**Computed formation energy, density of states near the Fermi level and net spin moment per atom of crystals of space group I-4m2**

We calculated formation energy, density of states near the Fermi level and net spin moment per atom for 13 crystals of space group I-4m2. The runs used PBEsol in GPAW 26.7.0. Results are in the table.

```
crystal    formation energy (eV/atom)  DOS within 0.2 eV of the Fermi level (states/eV per atom)  net moment per atom (μB)
CoNiCu2                        0.1285                                                      1.224                      0.53
Ni2AuPd                        0.0836                                                      1.566                      0.36
Co2PtIr                        0.0415                                                      1.482                      0.78
HfCoWSi2                      -0.3446                                                      0.862                      0.20
CaCoNiSb2                     -0.4081                                                      0.814                      0.14
SrMnAgAs2                     -0.4486                                                      0.285                      0.79
SrMnCuAs2                     -0.5316                                                      0.412                      0.74
CaMnFeAs2                     -0.5357                                                      0.643                      0.53
SrMnNiAs2                     -0.6124                                                      0.609                      0.58
LaCoCuSi2                     -0.6314                                                      0.704                      0.13
CaCoNiAs2                     -0.6413                                                      0.767                      0.18
SrLiMnAs2                     -0.6563                                                      0.345                      0.75
TaVO4                         -2.5777                                                      0.498                      0.32
```

The density of states near the Fermi level ranges from 0.285 states/eV per atom for SrMnAgAs2 to 1.566 states/eV per atom for Ni2AuPd. The trend is positive. Crystals whose density of states near the Fermi level is higher usually show a higher formation energy. An exception: CaCoNiAs2 has a higher density of states near the Fermi level than SrMnAgAs2 (0.767 states/eV per atom, 0.285 states/eV per atom), but a lower formation energy (-0.6413 eV/atom, -0.4486 eV/atom). LaCoCuSi2 and SrMnCuAs2 are another exception. LaCoCuSi2 has the higher density of states near the Fermi level (0.704 states/eV per atom against 0.412 states/eV per atom), but its formation energy is lower (-0.6314 eV/atom against -0.5316 eV/atom). For crystals that contain strontium (4 of them), the average density of states near the Fermi level is 0.413 states/eV per atom. For the others it is 0.951 states/eV per atom.